This table holds calculated change in volume per atom and density of states near the Fermi level for 19 point defects in crystals that contain titanium. The method is PBEsol, and the program is GPAW.

```
crystal      crystal structure                      defect  change in volume (%)  DOS within 0.4 eV of the Fermi level (states/eV per atom)
HfTiSi2                 P2_1/m                       25% W                  −2.8                                                      0.429
TiNbAl6                   C2/m                    16.7% Zn                  −1.1                                                      0.431
Ti3Nb3Al2C4               P3m1                      25% Hg                   1.5                                                      0.367
TiNbCo4                  F-43m   V-doped, cell of 24 atoms                  −1.2                                                      1.501
Ti2Ta3C5                  C2/m                    11.1% Nb                   0.0                                                      0.298
Ti2TaSiC2                 P3m1                      25% Ga                   1.0                                                      0.341
TiAl3CuPt                 Amm2                      25% Zn                   0.7                                                      0.481
Ti2GeC                P6_3/mmc                    12.5% Si                   3.3                                                      0.409
TiN                  rock salt   S-doped, cell of 32 atoms                   3.7                                                      0.404
Ti2NbWO8                    Pm                     12.5% F                   2.0                                                      0.504
TiMo7                     Cmmm                    14.3% Nb                   1.6                                                      0.627
ZrHf2TiN4                 Cmmm                       25% O                   0.3                                                      0.375
TiNbN2                I4_1/amd                       25% S                  20.5                                                      0.455
Ti4Si3Ge                  Pmmm                      25% Nb                   2.2                                                      0.598
TiNbC2                    R-3m  Ta-doped, cell of 28 atoms                   0.0                                                      0.307
TiWSi2Ge2                 F222                       25% V                  −0.8                                                      0.420
TiWGe2                    Pmm2                    12.5% Ga                   0.0                                                      0.496
Ti2NbAl3                 P-3m1  Sn-doped, cell of 36 atoms                   1.0                                                      0.662
Ti2Rh                   I4/mcm                    12.5% Ag                   0.8                                                      1.519
```

Change in volume per atom and density of states near the Fermi level are not clearly related in these data. For the 3 crystals that contain nitrogen, the mean change in volume per atom comes to 8.2 %. The remaining crystals give 0.5 %.